The table lists the density, lattice parameter c and volume per atom of 6 crystals of space group P-1 that contain oxygen, calculated with r2SCAN+D4 in the unnamed code.

```
crystal         density (g/cm³)    c (Å)  volume per atom (Å³)
Te2H3C4NO                  3.46  11.5140                14.682
H3Se2C4NO                  2.74  10.6172                13.179
H3C4S2NO                   1.78  10.6361                12.303
PH20C20S12O4F6             1.91  15.8897                11.790
H5C9SClO                   1.73  11.2219                11.084
H6C14SN2OF2                1.67  11.5581                11.034
```

The volume per atom generally follows the density. A higher density usually comes with a larger volume per atom, though not in every case. PH20C20S12O4F6 and H3C4S2NO go against this tendency. The density of PH20C20S12O4F6 is higher (1.91 g/cm³ against 1.78 g/cm³), while its volume per atom is smaller: 11.790 Å³ against 12.303 Å³. A crystal's density is its mean atomic mass over its volume per atom. If the mass is given in u and the volume in Å³, the factor 1.6605 converts the result to g/cm³.